For 8 crystals of the CsCl type, the lattice parameter a and density were calculated with rSCAN using GPAW, and the results are collected below. The listed mean atomic mass derives from composition alone, not from the calculations.

| crystal | a (Å) | mean atomic mass (u) | density (g/cm³) |
|---|---|---|---|
| RbCl | 3.9150 | 60 | 3.35 |
| YMg | 3.8115 | 57 | 3.39 |
| LaZn | 3.7516 | 102 | 6.42 |
| ZnCu | 2.9218 | 64 | 8.58 |
| CuPd | 2.9851 | 85 | 10.61 |
| PbBi | 3.9783 | 208 | 10.98 |
| LuRu | 3.3151 | 138 | 12.58 |
| TaMo | 3.2154 | 138 | 13.83 |

- Values of density range from 3.35 g/cm³ for RbCl to 13.83 g/cm³ for TaMo.
- The density is usually higher where the mean atomic mass is higher.
- Compared with TaMo, PbBi has a higher mean atomic mass (208 u versus 138 u) and yet a lower density (10.98 g/cm³ versus 13.83 g/cm³).
- PbBi is less dense than TaMo even though its atoms are heavier. The reason is that they take up more room, with a volume per atom of 31.481 Å³ against 16.622 Å³.